Sheets that contain bromine: in-plane Young's modulus and mean nearest-neighbour distance

Each of the 10 sheets that contain bromine in this table has its in-plane Young's modulus and mean nearest-neighbour distance given, calculated with PBEsol in GPAW 26.7.0.

```
crystal      in-plane Young's modulus (N/m)  mean nearest-neighbour distance (Å)
PbBr2                                    14                                3.025
ZnSnBr6                                  20                                2.602
CdBr2                                    26                                2.767
CaZnBr4                                  27                                2.667
MgBr2                                    34                                2.668
NiBr2                                    49                                2.501
Zn2PBr                                   57                                2.350
Ge2Sn2P2IBr                              63                                2.601
CrGaS2Br2                                77                                2.435
BiBrO                                    87                                2.600
```

Crystals with a higher in-plane Young's modulus mostly have a smaller mean nearest-neighbour distance. BiBrO and Zn2PBr go against this. BiBrO has the higher in-plane Young's modulus, 87 N/m to 57 N/m, while its mean nearest-neighbour distance of 2.600 Å is larger than the 2.350 Å of Zn2PBr. MgBr2 and ZnSnBr6 also break the tendency. MgBr2 has the higher in-plane Young's modulus of the two, 34 N/m against 20 N/m, while its mean nearest-neighbour distance of 2.668 Å is larger than the 2.602 Å of ZnSnBr6. The mean nearest-neighbour distance ranges from 2.350 Å for Zn2PBr up to 3.025 Å for PbBr2.